## How crystals that contain scandium differ in shear modulus, Debye temperature, volume per atom and elastic constant C44

For 12 crystals that contain scandium, the shear modulus, Debye temperature, volume per atom and elastic constant C44 shown below come from calculations with PET-MAD-S 1.6+D3(BJ), run in UPET.

```
crystal            shear modulus (GPa)  elastic Debye temperature (K)  volume per atom (Å³)  C44 (GPa)
ScInS2 (R-3m)                       29                          311.8                22.434       23.8
ScGaInN3 (P3m1)                    110                          599.3                10.922      102.1
YSc2InN4 (R-3m)                    125                          656.7                12.292      111.5
YScN2 (P4/nmm)                     138                          720.5                12.968      136.6
YSc2Al2N5 (R-3m)                   147                          833.7                10.569      143.3
YSc2N3 (P-3m1)                     150                          778.0                12.233      154.2
Sc2Al2InN5 (R-3m)                  158                          825.1                10.195      149.5
ScAl2InN4 (R-3m)                   158                          812.3                 9.957      146.0
YSc4N5 (I4/mmm)                    158                          829.8                11.867      157.9
YSc3Al4N8 (R-3m)                   162                          905.2                10.056      154.0
Sc4GaN5 (I4/mmm)                   162                          854.0                10.824      168.0
Sc2AlN3 (P-3m1)                    171                          953.3                10.130      164.7
```

Where the shear modulus is higher, the Debye temperature is mostly higher too. Not every pair fits. With a shear modulus of 158 GPa, ScAl2InN4 is ahead of YSc2Al2N5 at 147 GPa, but its Debye temperature of 812.3 K is lower than the 833.7 K of YSc2Al2N5. The 5 crystals that contain indium have a mean Debye temperature of 641.0 K, the others one of 839.2 K.